For 12 crystals that contain tellurium, band gaps were calculated with TPSS in VASP 6.6.1. The table sums up what came out. All structures used here come from an earlier relaxation with HSE06. Unlike the other columns, mean atomic mass follows from the chemical formula alone.

```json
[
  {"crystal": "ZnHg2PbTe4", "structure": "R3m", "band gap (eV)": 0.3, "mean atomic mass (u)": 148},
  {"crystal": "Pb2TeS", "structure": "R-3m", "band gap (eV)": 0.6, "mean atomic mass (u)": 144},
  {"crystal": "Pb8Te3SeS4", "structure": "Pm", "band gap (eV)": 0.4, "mean atomic mass (u)": 140},
  {"crystal": "Pb4TeSeS2", "structure": "P2/m", "band gap (eV)": 0.3, "mean atomic mass (u)": 137},
  {"crystal": "Pb8TeSe3S4", "structure": "Pm", "band gap (eV)": 0.4, "mean atomic mass (u)": 134},
  {"crystal": "AgInTe2", "structure": "I-42d", "band gap (eV)": 0.3, "mean atomic mass (u)": 119},
  {"crystal": "CdCu2SiTe4", "structure": "I-42m", "band gap (eV)": 0.5, "mean atomic mass (u)": 97},
  {"crystal": "Al3AgAs2Te2", "structure": "P-4m2", "band gap (eV)": 1.0, "mean atomic mass (u)": 74},
  {"crystal": "Al6Ag2As3PTe4", "structure": "Fmm2", "band gap (eV)": 0.9, "mean atomic mass (u)": 71},
  {"crystal": "Al3AgAsPTe2", "structure": "I2_12_12_1", "band gap (eV)": 0.8, "mean atomic mass (u)": 69},
  {"crystal": "Al6Ag2AsP3Te4", "structure": "Fmm2", "band gap (eV)": 0.7, "mean atomic mass (u)": 66},
  {"crystal": "Al3AgP2Te2", "structure": "P-4m2", "band gap (eV)": 0.6, "mean atomic mass (u)": 63}
]
```

Sorting by band gap mostly sorts by mean atomic mass in reverse: crystals with a larger band gap generally show a lower mean atomic mass. The trend breaks for Pb2TeS and AgInTe2. With 0.6 eV against 0.3 eV, the band gap of Pb2TeS is larger, while its mean atomic mass of 144 u is higher than the 119 u of AgInTe2. If we split the table, the 4 crystals that contain arsenic come to 0.8 eV on average for band gap, and the remaining ones to 0.4 eV.